### Crystals of three elements: computed bulk modulus and shear modulus

The table below lists the bulk modulus and shear modulus of 13 crystals of three elements, calculated with r2SCAN in VASP 6.6.1.

| crystal | structure | bulk modulus (GPa) | shear modulus (GPa) |
|---|---|---|---|
| Sn2SbCl | P-6m2 | 37.72 | 12.7 |
| Ga2HgTe4 | I-42m | 32.24 | 16.4 |
| Al2CdSe4 | spinel | 71.92 | 29.1 |
| SnPb3S4 | Cmmm | 57.94 | 32.6 |
| AlGa2Sb3 | C222_1 | 54.33 | 33.7 |
| CuScO2 | R-3m | 149.13 | 46.8 |
| Ga4SbP3 | Amm2 | 75.86 | 49.1 |
| ThGeO4 | I4_1/amd | 169.07 | 55.2 |
| RbBiO3 | cubic perovskite | 103.31 | 80.1 |
| FeCo2Ge | Heusler | 211.13 | 102.5 |
| TiTaSi4 | F222 | 169.87 | 132.6 |
| TiVN2 | P4/mmm | 313.58 | 182.9 |
| TiCr3N4 | Pm-3m | 274.77 | 194.2 |

The lowest bulk modulus is obtained for Ga2HgTe4 (32.24 GPa) and the highest bulk modulus for TiVN2 (313.58 GPa). Bulk modulus and shear modulus follow each other loosely: the crystals with a higher bulk modulus are mostly those with a higher shear modulus.

A counterexample is given by Al2CdSe4 and AlGa2Sb3. Although Al2CdSe4 has the higher bulk modulus (71.92 GPa against 54.33 GPa), a lower shear modulus is obtained for it (29.1 GPa against 33.7 GPa). Of the crystals listed, 3 contain titanium. Their mean bulk modulus is 252.74 GPa, against 96.27 GPa for the remainder.